Below are 9 potassium-doped crystals. For each, the table gives distance to the site's neighbours and change in volume per atom as calculated with PET-OMat-S in UPET 0.3.1.

| crystal | crystal structure | defect | mean distance to neighbours (Å) | change in volume (%) |
|---|---|---|---|---|
| NaF | rock salt | K-doped, cell of 32 atoms | 2.51 | 3.741 |
| Ca5P8 | C2/m | K-doped, cell of 26 atoms | 3.18 | 1.871 |
| CaCd2P2 | P-3m1 | K-doped, cell of 30 atoms | 3.13 | 1.626 |
| Na2Se | antifluorite | K-doped, cell of 48 atoms | 3.12 | 1.271 |
| SrO | rock salt | K-doped, cell of 32 atoms | 2.72 | 1.230 |
| BaO2 | I4/mmm | K-doped, cell of 24 atoms | 2.87 | 0.306 |
| Ba3Al3Ga2 | P6_3/mmc | K-doped, cell of 32 atoms | 3.61 | 0.041 |
| Ba3SrNb2O9 | P-3m1 | K-doped, cell of 30 atoms | 3.03 | -0.872 |
| BiFeO3 | R3c | K-doped, cell of 40 atoms | 2.72 | -1.522 |

There is no clear link between distance to the site's neighbours and change in volume per atom here. Change in volume per atom ranges from -1.522 % for K-doped BiFeO3 to 3.741 % for K-doped NaF.